Results for crystals of four elements: elastic constant C33 and elastic constant C13

The following 6 crystals of four elements are shown with elastic constant C33 and elastic constant C13. The calculations used MACE-MPA-0 and were run in MACE 0.3.16. The mean atomic mass comes from the chemical formula, not from the calculations.

| crystal | structure | mean atomic mass (u) | C33 (GPa) | C13 (GPa) |
|---|---|---|---|---|
| Y2GaInO6 | P-6m2 | 46 | 224 | 127.23 |
| MgZn8CdO10 | P3m1 | 41 | 194 | 88.74 |
| TaWSi2Ge2 | P4/mmm | 94 | 365 | 82.18 |
| Ba4Sn5PbO15 | P4/mmm | 64 | 248 | 78.68 |
| TaRuCN | P3m1 | 77 | 212 | 69.29 |
| CaCoNiP2 | I-4m2 | 44 | 131 | 58.67 |

TaWSi2Ge2 has the highest elastic constant C33 in the table, 365 GPa. CaCoNiP2 has the lowest elastic constant C33, 131 GPa. The elastic constant C33 and the mean atomic mass tend to go together. A higher elastic constant C33 usually comes with a higher mean atomic mass. Not every pair fits. For Y2GaInO6 the elastic constant C33 is 224 GPa, for TaRuCN it is 212 GPa, so Y2GaInO6 has the higher elastic constant C33. Its mean atomic mass, 46 u, is still lower than that of TaRuCN, 77 u. Calculations of this kind do not show whether all of these crystals can be made. Some exist only on paper.